**Results for films with (11-20) faces: electron affinity, ionisation energy and band gap**

Here are 11 films with (11-20) faces with their electron affinity, ionisation energy and band gap, calculated with HSE06@PBE using GPAW 26.7.0. Relaxation of the structures was done earlier, with LDA.

```
crystal	crystal structure	film	electron affinity (eV)	ionisation energy (eV)	band gap (eV)
LiZnSb(11-20)	P6_3mc	6.5 Å	3.91	4.7	0.7
NaYAsBr(11-20)	R3m	4.1 Å	2.45	4.7	2.2
MgSnSeS(11-20)	R3m	7.8 Å	3.11	5.0	1.9
LiBSe2(11-20)	P3m1	5.3 Å	3.62	5.7	2.1
Ga3AsP2(11-20)	P3m1	3.9 Å	3.44	5.9	2.4
K2ICl(11-20)	R-3m	4.5 Å	1.39	6.3	4.9
Zn2TeSe(11-20)	P3m1	4.1 Å	2.66	6.3	3.7
NaCNO(11-20)	R3m	6.9 Å	1.25	7.2	5.9
BN(11-20)	wurtzite	5.1 Å	1.96	7.4	5.4
Li2NbBiO6(11-20)	R-3	10.3 Å	5.84	8.4	2.5
Sr2CaF6(11-20)	P-3m1	7.9 Å	0.78	8.4	7.6
```

There is a tendency for a higher ionisation energy to come with a larger band gap. Li2NbBiO6(11-20) and NaCNO(11-20) go the other way. The ionisation energy is 8.4 eV for Li2NbBiO6(11-20) and 7.2 eV for NaCNO(11-20), so higher for Li2NbBiO6(11-20), but the band gap of Li2NbBiO6(11-20) is smaller, 2.5 eV against 5.9 eV.